**Crystals that contain tungsten: mean nearest-neighbour distance, density and formation energy**

For 6 crystals that contain tungsten I calculated the mean nearest-neighbour distance, density and formation energy with r2SCAN, using VASP, and collected the results in the table below.

```
crystal            mean nearest-neighbour distance (Å)  density (g/cm³)  formation energy (eV/atom)
HfW3N4 (C2/m)                                    2.185           15.514                       −0.61
MnW3B8 (Pm)                                      1.909           10.664                       −0.30
W2MoSi6 (C222)                                   2.559            8.742                       −0.30
ZrW2C3 (Immm)                                    2.191           12.310                       −0.23
TaW2Si3Ge3 (I4mm)                                2.649           10.770                       −0.12
AlW3 (Immm)                                      2.678           15.408                        0.03
```

- The formation energy ranges from −0.61 eV/atom for HfW3N4 up to 0.03 eV/atom for AlW3.
- As a rough rule, crystals with a larger mean nearest-neighbour distance here also tend to have a higher formation energy, though not in every case.
- HfW3N4 and MnW3B8 go against the trend. The mean nearest-neighbour distance is larger for HfW3N4 (2.185 Å versus 1.909 Å), but the formation energy of HfW3N4 (−0.61 eV/atom) is lower than that of MnW3B8 (−0.30 eV/atom).